Computed values of gap between filled and empty levels and maximum atomic spin moment for point defects in crystals that contain chlorine

The table lists the gap between filled and empty levels and maximum atomic spin moment of 13 point defects in crystals that contain chlorine, as calculated with PBE in Quantum ESPRESSO.

```
crystal    crystal structure                                                                 defect  gap between filled and empty levels (eV)  max. spin moment of an atom (μB)
LaCl3                 P6_3/m                                              S-doped, cell of 24 atoms                                     0.666                               0.7
Pb2BrClF2               P4mm                                              S-doped, cell of 24 atoms                                     0.566                               0.7
PbClF                 P4/nmm                      12.5% In, −1.5% biaxial strain in the (001) plane                                     0.373                               0.2
LiYNCl                   R3m                                       H interstitial, cell of 29 atoms                                     0.365                               0.1
AlCl3                      –                                                        12.5% Ge, sheet                                     0.250                               0.2
Na2HCl                  C2/m   S-doped, +0.5% biaxial strain in the (10-10) plane, cell of 36 atoms                                     0.225                               0.6
Cs3Sb2Cl9               P321                                           Sb vacancy, cell of 27 atoms                                     0.096                               0.4
Au2BrCl               I4_1md  Cl vacancy, −2.4% biaxial strain in the (001) plane, cell of 31 atoms                                     0.068                               0.1
TiCl3                      –                                                        12.5% Sn, sheet                                     0.066                               0.7
Li6BrClO2             P4/mmm                            Li vacancy (10-fold site), cell of 29 atoms                                     0.000                               0.3
K3BrCl2                P-6m2                             K vacancy (next to 6 Cl), cell of 23 atoms                                     0.000                               0.1
YBi2ClO4              P4/mmm                                             Ti-doped, cell of 32 atoms                                     0.000                               0.5
Na3ICl2                P-3m1    S-doped, +2.4% biaxial strain in the (0001) plane, cell of 24 atoms                                     0.000                               0.6
```

Within this set of crystals, the gap between filled and empty levels shows no evident dependence on the maximum atomic spin moment.